What the table holds is the density and volume per atom of 11 elemental crystals, and every value comes from a PBE calculation run in VASP 6.6.1.

| crystal | structure | density (g/cm³) | volume per atom (Å³) |
|---|---|---|---|
| Hf | Pm-3n | 13.2 | 22.50 |
| Rh | P-3m1 | 12.2 | 14.04 |
| Rh | Immm | 12.2 | 14.05 |
| Ag | C2/m | 10.0 | 17.88 |
| Cr | Pm-3n | 7.4 | 11.69 |
| Cr | I4/mmm | 7.3 | 11.80 |
| Eu | hcp | 6.2 | 41.00 |
| Ge | P-4n2 | 5.9 | 20.60 |
| Ge | P6mm | 4.3 | 28.13 |
| C | Cmc2_1 | 3.5 | 5.71 |
| P | I4/mcm | 2.5 | 20.70 |

If we look down the volume per atom column, Eu has the largest volume per atom, 41.00 Å³, while C has the smallest volume per atom, 5.71 Å³. Knowing the volume per atom of one of these crystals wouldn't let us guess its density with any confidence. So here is the rule: take the mean atomic mass in u, divide by the volume per atom in Å³, and multiply by 1.6605. That gives the density in g/cm³.